## Calculation of electronic permittivity and band gap for crystals of three elements

Below, 8 crystals of three elements are listed together with their electronic permittivity and band gap, which were obtained from r2SCAN calculations in the unnamed plane-wave code.

| crystal | electronic relative permittivity | band gap (eV) |
|---|---|---|
| LaH2F (P6/mmm) | 3.563 | 2.80 |
| Cs2ZrF6 (Fm-3m) | 2.071 | 7.89 |
| CaGeO3 (R-3) | 3.545 | 4.71 |
| Li4Br3Cl (Pm-3m) | 3.115 | 6.15 |
| BaCaO4 (Cmmm) | 3.310 | 3.04 |
| LuHO2 (Pmn2_1) | 3.487 | 4.97 |
| ZnBeSe2 (R3m) | 5.955 | 2.90 |
| LiAsO3 (R-3) | 3.339 | 4.60 |

A tendency is seen for the band gap to fall as the electronic permittivity rises: a higher electronic permittivity mostly goes with a smaller band gap. One exception is given by CaGeO3, whose electronic permittivity (3.545) is higher than that of BaCaO4 (3.310) while its band gap (4.71 eV) is larger than that of BaCaO4 (3.04 eV).